## Calculated band gaps of crystals that contain tin

Calculations with revTPSS in VASP give the band gaps of the 9 crystals that contain tin listed here. The geometries come from an earlier relaxation with PBE. Unlike the other columns, the mean atomic mass is not calculated but taken from the formula of each crystal.

```
crystal    structure  band gap (eV)  mean atomic mass (u)
Ge3Sn4Pb3       Imm2          0.000                131.43
Ga3Au3Sn2       Pmm2          0.000                129.69
SnH         P4_2/mmc          0.000                 59.86
Cu3Ag3Sn2        R3m          0.000                 93.96
SiGe2SnO8       P2/m          1.576                 35.00
CdMoSnO6        P312          1.875                 47.01
Ba2ZrSnO6     P4/mmm          2.124                 58.06
Si2SnCO8          C2          3.103                 26.24
Hf2TiSnO8      P-42m          3.325                 54.30
```

- There is a tendency for the band gap to be smaller where the mean atomic mass is higher.
- The trend does not hold everywhere. Compared with SiGe2SnO8, Ba2ZrSnO6 has a higher mean atomic mass (58.06 u against 35.00 u), but its band gap is larger (2.124 eV against 1.576 eV).
- Of the crystals listed, 5 contain oxygen. Their mean band gap is 2.401 eV, while that of the others is 0.000 eV.